Calculations with r2SCAN+rVV10 in VASP 6.6.1 were carried out for 9 crystals of space group R-3m. The table lists the resulting minimum direct gaps. All calculations used structures previously relaxed at the PBE level. The mean atomic mass column was taken from the formula, not from the calculations.

| crystal | minimum direct gap (eV) | mean atomic mass (u) |
|---|---|---|
| LiScF4 | 6.59 | 21.3 |
| Li4BrCl3 | 5.80 | 26.8 |
| ScAlN2 | 1.96 | 25.0 |
| ScGaN2 | 1.70 | 35.7 |
| Sc8AlInN10 | 1.58 | 32.1 |
| Y3Sc2N5 | 1.06 | 42.7 |
| CdPb3S4 | 0.97 | 107.8 |
| ZrRuN2 | 0.96 | 55.1 |
| Pb5Se3S2 | 0.70 | 133.7 |

LiScF4 came out with the largest minimum direct gap, 6.59 eV. At the other end, Pb5Se3S2 gave 0.70 eV. As a rule, where the minimum direct gap was larger, the mean atomic mass was lower. Against the tendency, Li4BrCl3 shows a larger minimum direct gap than ScAlN2 (5.80 eV vs. 1.96 eV), while its mean atomic mass is higher (26.8 u vs. 25.0 u). A pair with almost equal minimum direct gap but distinct mean atomic mass was CdPb3S4 and ZrRuN2: 0.97 eV and 0.96 eV, against 107.8 u and 55.1 u. Of the entries, 5 contain nitrogen. Their mean minimum direct gap was 1.45 eV, against 3.51 eV for the others.